Below are 9 crystals that contain magnesium with their volume per atom and density of states near the Fermi level. All values come from optB88-vdW calculations run in SIESTA 5.4.2.

| crystal | volume per atom (Å³) | DOS within 0.2 eV of the Fermi level (states/eV per atom) |
|---|---|---|
| La2MgCdAg4 (P4/mmm) | 23.4 | 0.9 |
| Mg2Cu3O5 (Imm2) | 11.9 | 0.8 |
| Y2Mg3Cd5 (Amm2) | 24.0 | 0.6 |
| CaMgSn2 (P4/mmm) | 26.0 | 0.4 |
| Mg2CuGeO4 (Cm) | 10.6 | 0.3 |
| MgCu (CsCl type) | 15.5 | 0.3 |
| MgAg3 (Cu3Au type) | 17.9 | 0.3 |
| CaMg5GeSnO2 (Amm2) | 17.1 | 0.1 |
| Mg2Sn (antifluorite) | 26.3 | 0.1 |

Knowing the density of states near the Fermi level of a crystal in this table says little about its volume per atom.